### Data for crystals that contain aluminium: calculated volume per atom, Debye temperature, Young's modulus and elastic constant C33

This table collects calculated volume per atom, Debye temperature, Young's modulus and elastic constant C33 for 6 crystals that contain aluminium. The method throughout is LDA, and the program is VASP.

| crystal | volume per atom (Å³) | elastic Debye temperature (K) | Young's modulus (GPa) | C33 (GPa) |
|---|---|---|---|---|
| Al3Sb2As (I-4m2) | 26.6 | 310 | 83 | 89.90 |
| Al2GaSbAs2 (P3m1) | 24.4 | 322 | 90 | 133.50 |
| Al2CS (P3m1) | 15.1 | 641 | 155 | 182.79 |
| NbAlPb2O6 (P4/mmm) | 11.9 | 516 | 282 | 320.52 |
| ScAlInN3 (P3m1) | 10.5 | 713 | 337 | 459.09 |
| ScAlO3 (R32) | 9.8 | 813 | 287 | 333.50 |

The volume per atom and the Young's modulus tend to run in opposite directions here. Where the volume per atom is larger, the Young's modulus is mostly lower. Compare ScAlInN3 with ScAlO3: the volume per atom of ScAlInN3 is larger (10.5 Å³ against 9.8 Å³), while its Young's modulus is higher (337 GPa against 287 GPa). This runs against the tendency. Of the crystals listed, Al3Sb2As has the largest volume per atom, at 26.6 Å³, and ScAlO3 has the smallest volume per atom, at 9.8 Å³.